Computed outward shift of the neighbours, gap between filled and empty levels and maximum shift of a host atom for point defects in crystals that contain tungsten

The table lists the outward shift of the neighbours, gap between filled and empty levels and maximum shift of a host atom of 10 point defects in crystals that contain tungsten, calculated with GFN1-xTB in tblite.

```
crystal    crystal structure                                                                  defect  mean outward shift of neighbours (Å)  gap between filled and empty levels (eV)  max. shift of a host atom (Å)
WMo3Se8                P-6m2                              Se vacancy (site 3 of 4), cell of 35 atoms                                −0.201                                      0.43                            0.3
W4Se3S5                 P3m1                        Se-on-W antisite (site 3 of 4), cell of 36 atoms                                 0.047                                      0.00                            0.1
WMoSe3S                 P3m1    Mo vacancy, −2% biaxial strain in the (0001) plane, cell of 23 atoms                                −0.182                                      0.00                            0.2
W3MoSe4S4               P3m1                              Se vacancy (site 2 of 4), cell of 35 atoms                                −0.127                                      0.66                            0.2
WMoS4                  P-3m1                               S vacancy (site 1 of 4), cell of 47 atoms                                −0.058                                      0.12                            0.1
WS2                 P6_3/mmc                                             W vacancy, cell of 23 atoms                                 0.012                                      0.00                            0.1
WSe2                P6_3/mmc   W vacancy, −4.5% biaxial strain in the (0001) plane, cell of 23 atoms                                −0.166                                      0.00                            0.2
W3MoS8                 P-6m2                               W vacancy (site 2 of 2), cell of 47 atoms                                 0.018                                      0.00                            0.1
WSeS                   P-6m2                              W vacancy (next to 6 Se), cell of 23 atoms                                −0.157                                      0.00                            0.2
WMoSe2S2               P-6m2  Mo vacancy, −1.5% biaxial strain in the (0001) plane, cell of 23 atoms                                −0.188                                      0.00                            0.2
```

The Se vacancy in WMo3Se8 sits at the bottom of the outward shift of the neighbours range with −0.201 Å, and the Se-on-W antisite in W4Se3S5 at the top with 0.047 Å. Across the table, a larger maximum shift of a host atom generally occurs with a smaller outward shift of the neighbours. The 7 crystals that contain selenium have a mean outward shift of the neighbours of −0.139 Å, the others one of −0.009 Å.